The table below lists the volume per atom, longitudinal speed of sound, shear modulus and formation energy of 11 crystals of 5 elements, all calculated with SevenNet-0 in SevenNet.

| crystal | structure | volume per atom (Å³) | longitudinal speed of sound (km/s) | shear modulus (GPa) | formation energy (eV/atom) |
|---|---|---|---|---|---|
| CaCdH2Cl2O2 | P3m1 | 16.441 | 3.547 | 11 | -1.68 |
| Mg3Zn2CdSe3S3 | P31m | 24.330 | 4.533 | 19 | -1.03 |
| Al10GaInP6N6 | P1 | 15.483 | 6.621 | 36 | -0.62 |
| La8TeSe2SO8 | C2/m | 21.186 | 4.615 | 38 | -3.10 |
| Al6Co2Pt2RhRu | I4mm | 13.285 | 5.201 | 43 | -0.88 |
| MgSi2Ge2Sn3N8 | P1 | 13.405 | 5.343 | 45 | -0.32 |
| Y3ScZrHfO10 | Cm | 15.431 | 6.457 | 48 | -3.54 |
| Sc6Al3Ga2BN12 | P31m | 12.230 | 7.744 | 55 | -1.24 |
| Zr6SnPbO8F12 | F-43m | 12.102 | 6.157 | 63 | -3.26 |
| Li2Al2Si3GeO12 | P1 | 10.295 | 7.846 | 65 | -2.64 |
| Ti2Ta2NbVC6 | Amm2 | 10.612 | 7.327 | 128 | -0.69 |

Looking at the longitudinal speed of sound, the values span from 3.547 km/s for CaCdH2Cl2O2 to 7.846 km/s for Li2Al2Si3GeO12. Sorting the table by shear modulus shows the longitudinal speed of sound mostly rising with it, so crystals with a higher shear modulus usually have a higher longitudinal speed of sound. MgSi2Ge2Sn3N8 and Al10GaInP6N6 break the pattern: MgSi2Ge2Sn3N8 has the higher shear modulus of the two (45 GPa versus 36 GPa), and still its longitudinal speed of sound (5.343 km/s) is lower than that of Al10GaInP6N6 (6.621 km/s). For the 4 crystals that contain aluminium, the longitudinal speed of sound averages 6.853 km/s, whereas the other crystals come to 5.426 km/s on average.